A table of band gap and elastic constant C44 for crystals of space group P-6m2 that contain chlorine

The band gap and elastic constant C44 given below for 10 crystals of space group P-6m2 that contain chlorine come from calculations with PBEsol in VASP.

\begin{tabular}{lrr}
\hline
crystal & band gap (eV) & C44 (GPa) \\
\hline
Cs3BrCl2 & 4.459 & 8 \\
Ca2BrCl3 & 4.033 & 4 \\
Na3BrCl2 & 3.846 & 8 \\
RbBa2PCl2 & 1.309 & 11 \\
Mg2PCl & 1.151 & 27 \\
In3Br2Cl & 0.855 & 11 \\
KSr2AsCl2 & 0.544 & 10 \\
CsSr2AsCl2 & 0.475 & 12 \\
KPb2PCl2 & 0.254 & 19 \\
Sn2SbCl & 0.000 & 20 \\
\hline
\end{tabular}

There is a general tendency for the elastic constant C44 to be lower where the band gap is larger. Mg2PCl and CsSr2AsCl2 run against this tendency. Although the band gap of Mg2PCl is larger, 1.151 eV as against 0.475 eV, its elastic constant C44 (27 GPa) is higher than that of CsSr2AsCl2 (12 GPa). Taken as a group, the 4 crystals that contain bromine average 8 GPa in elastic constant C44, against 16 GPa for all other entries.